On the density and volume per atom of crystals that contain zinc

The following table holds calculated density and volume per atom for 12 crystals that contain zinc. The calculations used PBEsol and were run in VASP.

```
crystal        structure  density (g/cm³)  volume per atom (Å³)
Mg3ZnO4               Pm            3.542                  11.9
Mg2ZnAl2Si3N8         Pm            3.594                  10.5
Mg2ZnO3             P3m1            3.780                  11.9
Mg3ZnTe2Se2         Cmmm            5.053                  22.6
Zn5PbTe5S           P3m1            5.822                  28.6
ZnHgPI              Pmm2            6.270                  28.1
ZnPbSeS             Pmm2            6.388                  24.9
KZn13              Fm-3c            6.649                  15.9
ZnHgTeS             Pmm2            6.685                  26.4
Ti2ZnAg           P4/mmm            7.163                  15.6
ZnCdW2O6             R32            9.628                  11.1
Mn3Zn2Au           P-3m1            9.668                  14.1
```

In this table, the volume per atom and the density are not related in any clear way. Density is the mean atomic mass over the volume per atom. For a mass in u and a volume in Å³, the factor 1.6605 converts the quotient to g/cm³. The volume per atom ranges from 10.5 Å³ for Mg2ZnAl2Si3N8 to 28.6 Å³ for Zn5PbTe5S.